### Mean nearest-neighbour distance and density of crystals that contain bismuth

Below are calculated values of mean nearest-neighbour distance and density for 9 crystals that contain bismuth. The calculations used r2SCAN in VASP 6.6.1.

| crystal | structure | mean nearest-neighbour distance (Å) | density (g/cm³) |
|---|---|---|---|
| TaNbBi2 | Imm2 | 2.875 | 12.466 |
| Cd2Bi | P6/mmm | 3.049 | 9.105 |
| AlBiO3 | cubic perovskite | 2.034 | 8.891 |
| NbPb2BiO6 | P4/mmm | 2.233 | 8.866 |
| CuBiTeO | P4/nmm | 2.501 | 8.827 |
| Ba2PbBiO6 | C2/m | 2.288 | 8.047 |
| GaInBiAs | Cm | 2.601 | 6.453 |
| CsBiTe2 | R-3m | 3.345 | 5.971 |
| Tl2AgBiCl6 | Fm-3m | 2.873 | 5.144 |

Of all entries, CsBiTe2 shows the largest mean nearest-neighbour distance (3.345 Å). The smallest mean nearest-neighbour distance belongs to AlBiO3 (2.034 Å). No clear link between density and mean nearest-neighbour distance appears here.